### Computed minimum direct gaps of crystals of two elements

In this experiment 8 crystals of two elements were calculated with PBE in ABINIT 10.8.3, and their minimum direct gaps are set out below. Structural relaxation preceded these calculations and was done with PBE+D3(BJ). The mean atomic mass is fixed by the composition and is not an outcome of the calculations.

| crystal | structure | mean atomic mass (u) | minimum direct gap (eV) |
|---|---|---|---|
| SnSe2 | P6_3mc | 92 | 0.53 |
| InS | P-6m2 | 73 | 0.75 |
| HfSe2 | CdI2 type | 112 | 1.39 |
| HfS2 | CdI2 type | 81 | 1.80 |
| WS2 | P6_3/mmc | 83 | 1.84 |
| CaBr2 | rutile | 67 | 4.42 |
| CaBr2 | Pnnm | 67 | 4.52 |
| AlCl3 | C2/m | 33 | 5.20 |

On the whole, the minimum direct gap is smaller where the mean atomic mass is higher. An exception is WS2: its mean atomic mass is higher than that of InS (83 u against 73 u), yet its minimum direct gap is larger (1.84 eV against 0.75 eV). Of the crystals in the table, AlCl3 has the largest minimum direct gap, at 5.20 eV, and SnSe2 the smallest, at 0.53 eV. A mean minimum direct gap of 1.46 eV is found for the 3 crystals that contain sulfur, and of 3.21 eV for the rest.